## Films that contain barium and their minimum direct gap, electron affinity and ionisation energy

VASP calculations with HSE06 supplied the minimum direct gap, electron affinity and ionisation energy of the 19 films that contain barium tabulated below. The geometries used here come from an earlier relaxation with PBEsol.

| crystal | crystal structure | film | minimum direct gap (eV) | electron affinity (eV) | ionisation energy (eV) |
|---|---|---|---|---|---|
| Ba5P4(001) | Pnma | 8.4 Å | 1.299 | 1.21 | 2.448 |
| BaIF(100) | P4/nmm | 6.9 Å | 4.074 | 1.40 | 5.467 |
| Ra4Ba6Sr5S15(100) | – | 11 Å, Ra at the surface | 2.628 | 1.49 | 4.119 |
| BaSrTiO4(100) | I4mm | 9.8 Å | 3.486 | 1.49 | 4.666 |
| Ba2SrS3(100) | – | 11 Å, Ba at the surface | 2.676 | 1.62 | 4.301 |
| BaS(110) | rock salt | 11.2 Å | 2.501 | 1.77 | 4.275 |
| Ba3GaN3(0001) | – | 8 Å, Ga at the surface | 1.529 | 1.98 | 3.362 |
| BaSrTe2(110) | – | 9 Å, Ba at the surface | 2.386 | 2.12 | 4.379 |
| BaHfN2(11-20) | R3m | 9.1 Å | 1.259 | 2.16 | 3.374 |
| BaZnAsF(100) | P4/nmm | 8.4 Å | 1.781 | 2.23 | 4.014 |
| Ba6Sr5Ca4S15(100) | – | 11 Å, Ca at the surface | 2.613 | 2.26 | 4.855 |
| BaTe(110) | rock salt | 12.3 Å | 1.938 | 2.36 | 4.301 |
| Ba2YNbO6(110) | – | 9 Å, O at the surface | 3.553 | 2.70 | 6.253 |
| BaLiBi(11-20) | P-6m2 | 12.1 Å | 0.445 | 2.72 | 3.169 |
| BaTiSe3(11-20) | P3m1 | 9.0 Å | 1.660 | 2.86 | 4.368 |
| BaBiBrO2(100) | I4mm | 6.1 Å | 2.678 | 2.97 | 5.464 |
| BaAl2Te4(100) | I422 | 8.5 Å | 2.857 | 3.14 | 6.001 |
| BaTe3(100) | P-42_1m | 7.9 Å | 1.732 | 3.96 | 5.685 |
| BaNiO3(11-20) | P6_3mc | 8.4 Å | 2.551 | 3.98 | 6.513 |

The ionisation energy and the minimum direct gap mostly rise together in this table. Compared with Ba2SrS3(100), BaTe3(100) has a higher ionisation energy, 5.685 eV against 4.301 eV. Even so, its minimum direct gap of 1.732 eV is smaller than that of Ba2SrS3(100), 2.676 eV. Among the 4 crystals that contain oxygen, the minimum direct gap averages 3.067 eV. The remaining crystals average 2.092 eV.